Data on crystals that contain magnesium: band gaps

For 9 crystals that contain magnesium, the band gaps given here were obtained from mBJ calculations carried out with VASP. Before these calculations, all structures were relaxed with PBEsol. The mean atomic mass needs no calculation of the crystal and is obtained from the formula alone.

```
crystal        structure  band gap (eV)  mean atomic mass (u)
Mg3TeSe2            P3m1          2.854                 59.74
MgF2              rutile         10.833                 20.77
MgSO4               Cmcm          8.365                 20.06
Rb4SrMgZn2F12     I4/mmm          7.604                 40.63
MgZnGa4O8          F-43m          4.862                 35.47
Mg8Ge3Sn           Pm-3m          0.264                 44.25
Mg3ZnO4             C2/m          5.142                 25.29
Ba2MgSO6           Fm-3m          3.216                 42.70
MgCdTe2            I-42d          2.633                 97.98
```

There is a general tendency for the mean atomic mass to be lower in crystals whose band gap is larger. This is not without exceptions. Mg3TeSe2, whose band gap of 2.854 eV is larger than that of Mg8Ge3Sn (0.264 eV), has a mean atomic mass of 59.74 u, which is higher than the 44.25 u of Mg8Ge3Sn. The band gap is largest for MgF2, at 10.833 eV, and smallest for Mg8Ge3Sn, at 0.264 eV.